**Worked example: the minimum optical phonon frequency, density and mean nearest-neighbour distance of crystals of space group P-43m**

The following table gives calculated values for the minimum optical phonon frequency, density and mean nearest-neighbour distance of 11 crystals of space group P-43m. The calculations were carried out in tblite with GFN1-xTB. The mean atomic mass is included for comparison. It is fixed by the formula and is not a computed result.

<table>
<tr><th>crystal</th><th>mean atomic mass (u)</th><th>min. optical phonon at Γ (cm⁻¹)</th><th>density (g/cm³)</th><th>mean nearest-neighbour distance (Å)</th></tr>
<tr><td>In4As3P</td><td>89.4</td><td>17.87</td><td>5.367</td><td>2.6013</td></tr>
<tr><td>Ga4As3P</td><td>66.8</td><td>67.19</td><td>4.703</td><td>2.4688</td></tr>
<tr><td>Al3SbAs4</td><td>62.8</td><td>-29.81</td><td>4.395</td><td>2.4594</td></tr>
<tr><td>Sn7C</td><td>105.4</td><td>-66.65</td><td>6.234</td><td>2.4293</td></tr>
<tr><td>Al4AsP3</td><td>34.5</td><td>97.33</td><td>2.671</td><td>2.3982</td></tr>
<tr><td>Al4As3P</td><td>45.5</td><td>66.26</td><td>3.503</td><td>2.3888</td></tr>
<tr><td>Ge7C</td><td>65.1</td><td>69.69</td><td>5.081</td><td>2.3069</td></tr>
<tr><td>AlB3As4</td><td>44.9</td><td>98.88</td><td>4.922</td><td>2.1264</td></tr>
<tr><td>Si3SnC4</td><td>31.4</td><td>189.01</td><td>4.454</td><td>1.9447</td></tr>
<tr><td>Ti3SiC4</td><td>27.5</td><td>153.94</td><td>3.931</td><td>1.9217</td></tr>
<tr><td>B4AsN3</td><td>20.0</td><td>366.33</td><td>4.295</td><td>1.6913</td></tr>
</table>

The minimum optical phonon frequency ranges from -66.65 cm⁻¹ for Sn7C to 366.33 cm⁻¹ for B4AsN3. When we compare minimum optical phonon frequency and mean atomic mass, we find that they tend to move in opposite directions: a higher minimum optical phonon frequency mostly goes with a lower mean atomic mass. The trend does not hold for Ga4As3P and Al3SbAs4. Although the minimum optical phonon frequency of Ga4As3P is higher (67.19 cm⁻¹ compared with -29.81 cm⁻¹), its mean atomic mass of 66.8 u is higher than the 62.8 u of Al3SbAs4. The series Al4As3P 66.26 cm⁻¹, Ga4As3P 67.19 cm⁻¹, In4As3P 17.87 cm⁻¹ is instructive. Only one element changes, moving down a group of the periodic table, but the minimum optical phonon frequency does not change in one direction throughout. In the table of phonon frequencies, a negative value should be read as an imaginary frequency. Such a frequency indicates that the structure is not stable in this form.